# Gap between filled and empty levels and substitution energy for a set of nitrogen-doped crystals that contain oxygen

Listed here are gap between filled and empty levels and substitution energy for 9 nitrogen-doped crystals that contain oxygen. They were obtained from calculations with Quantum ESPRESSO at the PBEsol level.

| crystal | crystal structure | defect | gap between filled and empty levels (eV) | substitution energy (eV) |
|---|---|---|---|---|
| K3AuO | Pm-3m | N-doped, cell of 35 atoms | 0.0 | 5.2 |
| SrHfO3 | I4/mcm | N-doped, cell of 30 atoms | 0.0 | 5.6 |
| La2O3 | P-3m1 | N-doped, +1.5% biaxial strain in the (0001) plane, cell of 30 atoms | 0.1 | 5.2 |
| Mg3ZnO4 | Pmm2 | N-doped, cell of 32 atoms | 0.0 | 5.5 |
| InCu7O4 | P2/m | N-doped, cell of 24 atoms | 0.0 | 1.9 |
| WMoO6 | P4/nmm | N-doped, cell of 32 atoms | 0.0 | 4.8 |
| Li3ClO | Pm-3m | N-doped, cell of 40 atoms | 0.0 | 6.1 |
| LiNbO2 | P6_3/mmc | N-doped, cell of 32 atoms | 0.0 | 3.0 |
| ZnO | P4_2/mnm | N-doped, cell of 32 atoms | 0.0 | 4.4 |

Within this set, the substitution energy does not follow the gap between filled and empty levels in any evident way. Energies are for neutral defects, with the pure elements as the source and sink of exchanged atoms.